## Point defects in crystals that contain rhenium: calculated distance to the site's neighbours and density of states near the Fermi level

Below are distance to the site's neighbours and density of states near the Fermi level of 12 point defects in crystals that contain rhenium. They come from PBE calculations run in the unnamed code.

```
crystal     crystal structure                      defect  mean distance to neighbours (Å)  DOS within 0.4 eV of the Fermi level (states/eV per atom)
FeReAs                  P-62m  Ge-doped, cell of 27 atoms                            2.286                                                        0.8
ScNb3Re2                 Imm2  Ti-doped, cell of 36 atoms                            3.163                                                        0.6
ScTaNb2Re2               Imm2                    12.5% Zr                            2.737                                                        0.6
TaRe                     Cmmm  Ag-doped, cell of 32 atoms                            2.838                                                        0.6
Re7B3                  P6_3mc                     8.33% S                            2.320                                                        0.6
HgReO3       cubic perovskite  In-doped, cell of 40 atoms                            2.124                                                        0.5
NbReSi                  P-62m  As-doped, cell of 27 atoms                            2.589                                                        0.5
ReMoTe2S2                Imm2  Nb-doped, cell of 24 atoms                            2.394                                                        0.5
Sr2MgReO6               Fm-3m   F-doped, cell of 40 atoms                            2.075                                                        0.3
Re2C                 P6_3/mmc   P-doped, cell of 24 atoms                            2.278                                                        0.3
ReB2                 P6_3/mmc   W-doped, cell of 24 atoms                            2.273                                                        0.2
ReMoO6                   P4mm  Nb-doped, cell of 32 atoms                            1.996                                                        0.2
```

Ti-doped ScNb3Re2 has the largest distance to the site's neighbours in the table, at 3.163 Å. Nb-doped ReMoO6 has the smallest, at 1.996 Å. Sorting by the distance to the site's neighbours roughly sorts the crystals by the density of states near the Fermi level as well, in the same direction. One exception involves As-doped NbReSi and Ge-doped FeReAs. Of the two, As-doped NbReSi has the larger distance to the site's neighbours, 2.589 Å to 2.286 Å. Its density of states near the Fermi level, at 0.5 states/eV per atom, is lower than the 0.8 states/eV per atom of Ge-doped FeReAs. The 3 crystals that contain niobium have a mean distance to the site's neighbours of 2.830 Å. The others average 2.287 Å.